The following table gives calculated Debye temperature, Poisson's ratio and volume per atom for 7 crystals of space group C2 that contain chlorine. The calculations used PET-OMat-S and were carried out in UPET 0.3.1.

```
crystal      elastic Debye temperature (K)  Poisson's ratio  volume per atom (Å³)
Cu2NCl                                 189             0.44                14.838
Cu6HS2Cl                               240             0.40                14.366
Cu6TeSCl2                              209             0.39                18.428
Cd4Bi6ICl                               86             0.35                37.386
Al2Ga2P3Cl3                            354             0.29                20.756
Cd4Sb6ICl                              148             0.27                34.602
Cd4P6ICl                               249             0.27                24.117
```

Group the rows into the 3 crystals that contain copper and the rest. The first group has a mean Poisson's ratio of 0.41, the second a mean of 0.29. In most rows, a larger volume per atom is paired with a lower Poisson's ratio. Treat this as a tendency, not a rule. A counterexample: Cd4Bi6ICl (volume per atom 37.386 Å³, Poisson's ratio 0.35) and Cd4P6ICl (volume per atom 24.117 Å³, Poisson's ratio 0.27). The volume per atom of Cd4Bi6ICl is larger, yet its Poisson's ratio is higher.